The table listed the mean nearest-neighbour distance, density and maximum zone-centre phonon frequency without LO shift of 12 crystals that contain tin, calculated with PET-OMat-S in UPET. Mean atomic masses were taken from the composition given by each formula and were not part of the calculated results.

| crystal | structure | mean nearest-neighbour distance (Å) | density (g/cm³) | max. phonon at Γ, no LO shift (cm⁻¹) | mean atomic mass (u) |
|---|---|---|---|---|---|
| Al7Sn | P4/mmm | 2.8746 | 3.52 | 283 | 38.4 |
| Si4GeSn | Imm2 | 2.4424 | 3.62 | 451 | 50.6 |
| TiMo2SnS8 | C2/m | 2.4354 | 4.04 | 359 | 51.2 |
| Si2Ge3Sn | P3m1 | 2.4680 | 4.45 | 373 | 65.5 |
| Ge2SnN4 | Pm | 1.8825 | 5.41 | 843 | 45.7 |
| Zn4SnSe5 | I4/mmm | 2.6464 | 6.08 | 173 | 77.5 |
| PtSnSe4 | Imma | 2.5718 | 6.59 | 220 | 104.9 |
| V3Mn3Sn2 | P-6m2 | 2.5295 | 7.93 | 300 | 69.4 |
| Ti3Fe6Sn2C | P-3m1 | 2.3031 | 7.95 | 410 | 60.7 |
| SnPbBi2O6 | P4/mmm | 2.3650 | 8.36 | 557 | 84.0 |
| AuSn3 | P4/mmm | 2.8305 | 8.53 | 129 | 138.3 |
| Hf3GeSnC3 | P3m1 | 2.2215 | 8.70 | 676 | 95.4 |

A larger mean nearest-neighbour distance mostly went together with a lower maximum zone-centre phonon frequency without LO shift. Compared with Zn4SnSe5, Al7Sn had a larger mean nearest-neighbour distance, 2.8746 Å against 2.6464 Å, but a higher maximum zone-centre phonon frequency without LO shift, 283 cm⁻¹ against 173 cm⁻¹, contrary to the tendency.